**Shear modulus, band gap, phonon-limited electron mobility at 300 K and minimum optical phonon frequency of crystals of three elements**

The shear modulus, band gap, phonon-limited electron mobility at 300 K and minimum optical phonon frequency of 10 crystals of three elements are tabulated below. I obtained them from calculations with PBEsol, carried out in Quantum ESPRESSO. The mobility also draws on other calculations: HSE06 bands from VASP, and GGA electron–phonon couplings from Quantum ESPRESSO.

\begin{tabular}{lrrrr}
\hline
crystal & shear modulus (GPa) & band gap (eV) & electron mobility at 300 K (cm²/(V s)) & min. optical phonon at Γ (cm⁻¹) \\
\hline
Sr3SbN (Pm-3m) & 41.2 & 0.187 & 142.45 & 76.5 \\
Zn3CdO4 (P-43m) & 30.2 & 0.246 & 330.70 & 93.4 \\
Sc2GaN3 (P-3m1) & 118.2 & 0.720 & 382.88 & 119.3 \\
Mg3ZnO4 (P4/mmm) & 109.1 & 2.596 & 243.87 & 143.4 \\
B2SbP (R3m) & 109.4 & 0.292 & 569.59 & 146.9 \\
GaHO2 (Pmn2\_1) & 103.6 & 3.439 & 180.64 & 150.7 \\
ZrPtGe (half-Heusler) & 65.1 & 1.246 & 65.37 & 177.8 \\
Mg3ZnO4 (Pm-3m) & 110.4 & 2.246 & 300.56 & 180.3 \\
B3P2N (Imm2) & 189.7 & 0.567 & 583.13 & 286.6 \\
AlB2N3 (I-4m2) & 221.8 & 3.023 & 540.65 & 330.0 \\
\hline
\end{tabular}

No crystal in the table exceeds B3P2N in phonon-limited electron mobility at 300 K (583.13 cm²/(V s)), and none falls below ZrPtGe (65.37 cm²/(V s)). Phonon-limited electron mobility at 300 K and shear modulus broadly move together. Most crystals with a higher phonon-limited electron mobility at 300 K also have a higher shear modulus. One exception is Zn3CdO4: its phonon-limited electron mobility at 300 K is higher than that of GaHO2 (330.70 cm²/(V s) against 180.64 cm²/(V s)), yet its shear modulus is lower (30.2 GPa against 103.6 GPa). Crystals that contain boron (3 of them) average 564.46 cm²/(V s) in phonon-limited electron mobility at 300 K, while the remaining ones average 235.21 cm²/(V s). With PBEsol, calculated band gaps usually come out below the measured ones.